Here we give the band gaps of 10 crystals with the spinel structure. The values come from r2SCAN calculations in VASP 6.6.1. Before these calculations, all structures had been relaxed with PBEsol. Note one point about the mean atomic mass. It is taken from the formula, not calculated.

```
crystal	mean atomic mass (u)	band gap (eV)
Mg2SiO4	20.10	5.77
MgSc2O4	25.46	4.50
NaTi2O4	26.10	0.00
Ge2SiN4	32.77	2.20
Mg2SnO4	33.05	2.68
MgSc2S4	34.64	2.00
Cr2FeS4	41.15	0.00
Zn2SnO4	44.78	1.02
MgSc2Se4	61.44	1.52
LiW2O4	62.66	0.00
```

The band gap decreases steadily along MgSc2O4 4.50 eV, MgSc2S4 2.00 eV, MgSc2Se4 1.52 eV. Here one element goes down a group of the periodic table. The band gap and the mean atomic mass tend to move in opposite ways. A larger band gap usually comes with a lower mean atomic mass. Compare MgSc2S4 and NaTi2O4: band gap 2.00 eV and 0.00 eV, mean atomic mass 34.64 u and 26.10 u. Here the crystal with the larger band gap has the higher mean atomic mass, against the trend. Of the crystals here, 5 contain magnesium. For them the mean band gap is 3.29 eV, against 0.64 eV for the others.